Notes on density of states near the Fermi level and Fermi velocity in crystals of space group P3m1

Calculated density of states near the Fermi level and Fermi velocity for 8 crystals of space group P3m1 (r2SCAN+rVV10, VASP). Before these runs the structures were relaxed with a different method, PBE. The mean atomic mass needs no calculation beyond the formula.

| crystal | DOS within 0.2 eV of the Fermi level (states/eV per atom) | mean Fermi velocity (×10⁵ m/s) | mean atomic mass (u) |
|---|---|---|---|
| ZrTaN2 | 0.677 | 3.012 | 75.05 |
| TaNbN2 | 0.234 | 3.295 | 75.47 |
| TiCrN2 | 0.563 | 3.553 | 31.97 |
| TaNbCN | 0.564 | 3.712 | 74.97 |
| GaBBi2 | 0.201 | 4.273 | 124.62 |
| InNiCu | 0.489 | 5.957 | 79.02 |
| AlCuPt | 0.424 | 7.303 | 95.20 |
| AlPtIr | 0.345 | 7.574 | 138.09 |

The highest Fermi velocity in the table is that of AlPtIr (7.574 ×10⁵ m/s), the lowest that of ZrTaN2 (3.012 ×10⁵ m/s). In crystals whose mean atomic mass is higher, the Fermi velocity is mostly higher. The trend fails for ZrTaN2 and TiCrN2. Although the mean atomic mass of ZrTaN2 is higher (75.05 u, against 31.97 u), its Fermi velocity is lower, at 3.012 ×10⁵ m/s against 3.553 ×10⁵ m/s. For the 4 entries that contain nitrogen, the mean Fermi velocity comes to 3.393 ×10⁵ m/s, against 6.277 ×10⁵ m/s for the others.